### Calculated change in volume per atom and distance to the site's neighbours of manganese-doped crystals

Calculations with PBEsol in GPAW gave the change in volume per atom and distance to the site's neighbours of the 10 manganese-doped crystals in this table.

| crystal | crystal structure | defect | change in volume (%) | mean distance to neighbours (Å) |
|---|---|---|---|---|
| YF3 | ReO3 type | Mn-doped, cell of 32 atoms | -3.484 | 2.000 |
| Al | hcp | Mn-doped, cell of 48 atoms | -1.115 | 2.775 |
| TaC | rock salt | Mn-doped, cell of 32 atoms | -0.970 | 2.174 |
| Ti2Al2RhRu3 | P4/mmm | Mn-doped, cell of 32 atoms | -0.840 | 2.795 |
| CdS | Imm2 | Mn-doped, −1% biaxial strain in the (110) plane, cell of 32 atoms | -0.755 | 2.380 |
| Au | fcc | Mn-doped, cell of 27 atoms | -0.505 | 2.864 |
| LiGa2AgTe4 | I-4 | Mn-doped, cell of 32 atoms | -0.105 | 2.646 |
| SiGe | Cm | Mn-doped, cell of 36 atoms | 0.098 | 2.384 |
| MoF3 | R-3c | Mn-doped, cell of 32 atoms | 0.390 | 2.093 |
| Cu2ZnSnSe4 | I-4 | Mn-doped, +2.4% biaxial strain in the (001) plane, cell of 32 atoms | 1.127 | 2.486 |

No clear link between change in volume per atom and distance to the site's neighbours appears in these data. The largest distance to the site's neighbours belongs to Mn-doped Au, at 2.864 Å, and the smallest distance to the site's neighbours to Mn-doped YF3, at 2.000 Å.